With PBE in VASP 6.6.1, the minimum direct gap, ionisation energy, mean nearest-neighbour distance and electron affinity were calculated for 13 films with (110) faces that contain bromine, and the table collects the results.

| crystal | crystal structure | film | minimum direct gap (eV) | ionisation energy (eV) | mean nearest-neighbour distance (Å) | electron affinity (eV) |
|---|---|---|---|---|---|---|
| SrCa2Br2F4(110) | – | 10 Å, Br at the surface | 4.29 | 7.56 | 2.518 | 3.26 |
| Li2BrCl(110) | P4/mmm | 21.4 Å | 5.37 | 6.86 | 2.589 | 1.49 |
| CsRbSnBr6(110) | F-43m | 15.7 Å | 1.49 | 6.64 | 2.899 | 5.14 |
| Na2BrF(110) | P4/mmm | 8.4 Å | 4.39 | 6.49 | 2.528 | 2.10 |
| Cs2PtBr4Cl2(110) | – | 8 Å, Cl at the surface | 1.76 | 6.39 | 2.709 | 4.63 |
| Cs2PtBr6(110) | – | 8 Å, Br at the surface | 1.67 | 6.36 | 2.774 | 4.69 |
| K2BrCl(110) | P4/mmm | 13.1 Å | 4.58 | 6.11 | 3.221 | 1.52 |
| NaBr(110) | rock salt | 8.5 Å | 3.65 | 6.08 | 2.890 | 2.43 |
| Cs2PtBr4F2(110) | – | 8 Å, F at the surface | 1.72 | 5.86 | 2.521 | 4.14 |
| Cs2SnI4Br2(110) | Imm2 | 20.6 Å | 0.66 | 5.78 | 3.068 | 5.12 |
| Cs2PtI2Br4(110) | – | 8 Å, I at the surface | 1.04 | 5.73 | 2.824 | 4.71 |
| RbBr(110) | rock salt | 14.9 Å | 3.69 | 5.45 | 3.430 | 1.76 |
| Rb2BrCl(110) | P4/mmm | 14.5 Å | 3.87 | 5.37 | 3.471 | 1.50 |

Where the mean nearest-neighbour distance is larger, the ionisation energy is mostly lower. The tendency does not hold for CsRbSnBr6(110) and Cs2PtBr4F2(110): the mean nearest-neighbour distance of CsRbSnBr6(110) is larger (2.899 Å against 2.521 Å), but its ionisation energy, 6.64 eV, is higher than that of Cs2PtBr4F2(110), 5.86 eV. Although the mean nearest-neighbour distance of SrCa2Br2F4(110) (2.518 Å) is close to that of Cs2PtBr4F2(110) (2.521 Å), their ionisation energy differs clearly: 7.56 eV against 5.86 eV. The mean nearest-neighbour distance of Rb2BrCl(110), 3.471 Å, is the largest in the table, and that of SrCa2Br2F4(110), 2.518 Å, is the smallest.